# Exercise: outward shift of the neighbours, density of states near the Fermi level, defect formation energy and maximum shift of a host atom for a set of point defects in crystals that contain tellurium

Using the unnamed code with r2SCAN, the outward shift of the neighbours, density of states near the Fermi level, defect formation energy and maximum shift of a host atom were calculated for each of 8 point defects in crystals that contain tellurium, and the table records the results.

\begin{tabular}{lrrrrrr}
\hline
crystal & crystal structure & defect & mean outward shift of neighbours (Å) & DOS within 0.4 eV of the Fermi level (states/eV per atom) & defect formation energy (eV) & max. shift of a host atom (Å) \\
\hline
Cu2SiTe3 & Imm2 & Cu-on-Si antisite, cell of 30 atoms & 0.0 & 0.327 & -0.14 & 0.1 \\
AlAgTe2 & R-3m & Ag-on-Al antisite, cell of 52 atoms & 0.1 & 0.301 & 1.03 & 0.1 \\
ReMoTe2S2 & Imm2 & Te vacancy (next to 2 Mo and 1 Re), cell of 23 atoms & 0.1 & 0.328 & 1.76 & 0.1 \\
MoTe2 & – & Te vacancy (site 2 of 2), sheet, cell of 35 atoms & 0.1 & 0.265 & 1.86 & 0.2 \\
Sb3Te2 & R-3m & Te vacancy, cell of 64 atoms & 0.1 & 0.461 & 0.33 & 0.2 \\
Y8SbAs3Te4 & R-3m & Sb-on-Y antisite (next to 3 As and 3 Te), cell of 32 atoms & 0.1 & 0.356 & 3.82 & 0.2 \\
NiTe & NiAs type & Te-on-Ni antisite, +0.5\% biaxial strain in the (0001) plane, cell of 32 atoms & 0.2 & 0.607 & 3.17 & 0.3 \\
Ag3BiTe4 & C2/m & Te vacancy (next to 4 Ag and 2 Bi), cell of 23 atoms & 0.0 & 0.353 & 0.95 & 0.3 \\
\hline
\end{tabular}

As a rule, though not without exceptions, the crystals with the higher defect formation energy were also those with the larger outward shift of the neighbours. For the Sb-on-Y antisite in Y8SbAs3Te4 compared with the Te-on-Ni antisite in NiTe, the tendency was reversed. The defect formation energy was 3.82 eV against 3.17 eV, while the outward shift of the neighbours was 0.1 Å against 0.2 Å, so the Sb-on-Y antisite in Y8SbAs3Te4 had the higher defect formation energy and still the smaller outward shift of the neighbours. All defects were taken as neutral. Their energies referred to atoms exchanged with the pure elements.